For 11 crystals of space group Ibam, the density and band gap were calculated with PBEsol using VASP, and the values are given below.

```
crystal   density (g/cm³)  band gap (eV)
ZnSiO3               3.34          3.450
Na2ZnSe2             3.84          1.833
Na2SnAs2             3.74          0.662
Cs2SnAs2             4.55          0.852
K2SnAs2              3.46          0.857
InAg3S2              5.73          0.450
NaAg3S2              5.04          1.516
Na2MgSe2             3.02          2.082
WSiGe               11.13          0.000
Rb2SnAs2             4.06          0.739
Cs2MnSe2             4.49          1.025
```

For WSiGe a density of 11.13 g/cm³ was obtained, the highest in the set, and for Na2MgSe2 one of 3.02 g/cm³, the lowest. Where the density is higher, the band gap is mostly smaller.

One exception is given by NaAg3S2, whose density (5.04 g/cm³) is higher than that of Na2SnAs2 (3.74 g/cm³) while its band gap (1.516 eV) is larger than that of Na2SnAs2 (0.662 eV). No monotonic trend of the density is found down the group in the series Na2SnAs2 3.74 g/cm³, K2SnAs2 3.46 g/cm³, Rb2SnAs2 4.06 g/cm³, Cs2SnAs2 4.55 g/cm³.